Table contents: birefringence and minimum optical phonon frequency of 19 crystals of space group P4mm, from PBE calculations performed with VASP 6.6.1.

| crystal | birefringence, extraordinary less ordinary index | min. optical phonon at Γ (cm⁻¹) |
|---|---|---|
| SrTi2SnO6 | -0.21 | -55 |
| RbTaO3 | -0.20 | 77 |
| Pb2BrClF2 | -0.19 | 28 |
| SrCaTi2O6 | -0.14 | 44 |
| Ba2HfTiO6 | -0.09 | 88 |
| NaTi2BiO6 | -0.09 | 82 |
| Ba2TiSnO6 | -0.08 | 88 |
| Sr2HfTiO6 | -0.08 | -86 |
| PbZrO3 | -0.07 | -51 |
| MgTiO3 | -0.07 | 100 |
| PbTiO3 | -0.06 | 95 |
| Sr2TiSnO6 | -0.05 | -105 |
| CaZrO3 | -0.05 | 77 |
| NaHf2BiO6 | -0.03 | -59 |
| KNaLi2Se2 | -0.03 | 81 |
| Mg2TiSnO6 | -0.03 | -93 |
| NaZr2BiO6 | -0.03 | -53 |
| CsRbICl | -0.01 | 24 |
| CsRbClF | -0.01 | 29 |

The highest minimum optical phonon frequency is found for MgTiO3, the lowest minimum optical phonon frequency for Sr2TiSnO6. Birefringence varies independently of minimum optical phonon frequency across the listed crystals, as far as the table shows. The minimum optical phonon frequency averages -50 cm⁻¹ over the 4 entries that contain strontium and 34 cm⁻¹ over all other entries. In the table, imaginary phonon frequencies are given as negative values. Their presence shows that the structure is not stable in this configuration.